### Table of formation energy, density, volume per atom and density of states near the Fermi level: crystals that contain antimony

The table lists formation energy, density, volume per atom and density of states near the Fermi level for 9 crystals that contain antimony, calculated with PBEsol in the unnamed plane-wave code.

\begin{tabular}{lrrrr}
\hline
crystal & formation energy (eV/atom) & density (g/cm³) & volume per atom (Å³) & DOS within 0.2 eV of the Fermi level (states/eV per atom) \\
\hline
Sr2NbSbO6 (Pmm2) & -2.3480 & 4.84 & 16.7 & 0.293 \\
SrSbO3 (cubic perovskite) & -1.9999 & 5.89 & 14.5 & 0.141 \\
CaSbO3 (cubic perovskite) & -1.8516 & 4.92 & 14.2 & 0.139 \\
LaSb (rock salt) & -1.2553 & 6.44 & 33.6 & 0.150 \\
La2AgAuSb4 (P-4m2) & -0.7960 & 8.75 & 25.4 & 0.281 \\
CaCuSb (P6\_3/mmc) & -0.6829 & 5.54 & 22.5 & 0.168 \\
In2SbP (R-3m) & -0.0130 & 6.67 & 23.8 & 0.468 \\
CdSnSb2 (R3m) & 0.0440 & 5.74 & 34.3 & 0.216 \\
NaSb (P6\_3/mmc) & 0.3761 & 3.36 & 35.8 & 0.703 \\
\hline
\end{tabular}

A larger volume per atom tends to go with a higher formation energy. Sr2NbSbO6 and CaSbO3 break the pattern. The volume per atom of Sr2NbSbO6 is larger (16.7 Å³ against 14.2 Å³), but its formation energy is lower (-2.3480 eV/atom against -1.8516 eV/atom).